Density of states near the Fermi level and formation energy for a set of crystals of three elements

Calculations with PBEsol in GPAW supply the density of states near the Fermi level and formation energy of 11 crystals of three elements, and these values make up the table below. It should be kept in mind that the mean atomic mass follows from the formula alone and is not a computed result.

<table>
<tr><th>crystal</th><th>structure</th><th>DOS within 0.2 eV of the Fermi level (states/eV per atom)</th><th>mean atomic mass (u)</th><th>formation energy (eV/atom)</th></tr>
<tr><td>CuAgSn2</td><td>Pnnm</td><td>0.33</td><td>102</td><td>-0.016</td></tr>
<tr><td>Ta2Co3Si4</td><td>P-3m1</td><td>0.45</td><td>72</td><td>-0.383</td></tr>
<tr><td>ZnRhP2</td><td>R3m</td><td>0.43</td><td>58</td><td>-0.128</td></tr>
<tr><td>Cd3Te2S</td><td>P-3m1</td><td>0.29</td><td>104</td><td>-0.317</td></tr>
<tr><td>NbMoN2</td><td>R-3m</td><td>0.65</td><td>54</td><td>-0.710</td></tr>
<tr><td>HfVSi</td><td>P4/nmm</td><td>0.45</td><td>86</td><td>-0.774</td></tr>
<tr><td>Fe3NiP4</td><td>Pm</td><td>0.39</td><td>44</td><td>-0.698</td></tr>
<tr><td>Cu3Au3Sn2</td><td>Amm2</td><td>0.27</td><td>127</td><td>-0.034</td></tr>
<tr><td>TiMoC2</td><td>P-3m1</td><td>0.51</td><td>42</td><td>-0.221</td></tr>
<tr><td>ZrHfPt4</td><td>F-43m</td><td>0.60</td><td>175</td><td>-0.809</td></tr>
<tr><td>InAuSn</td><td>Cm</td><td>0.42</td><td>144</td><td>-0.140</td></tr>
</table>

On the whole, crystals with a higher formation energy have a lower density of states near the Fermi level. The tendency does not hold in every case. Compare ZnRhP2 and Cd3Te2S: the former has the higher formation energy (-0.128 eV/atom against -0.317 eV/atom), but its density of states near the Fermi level is higher (0.43 states/eV per atom against 0.29 states/eV per atom).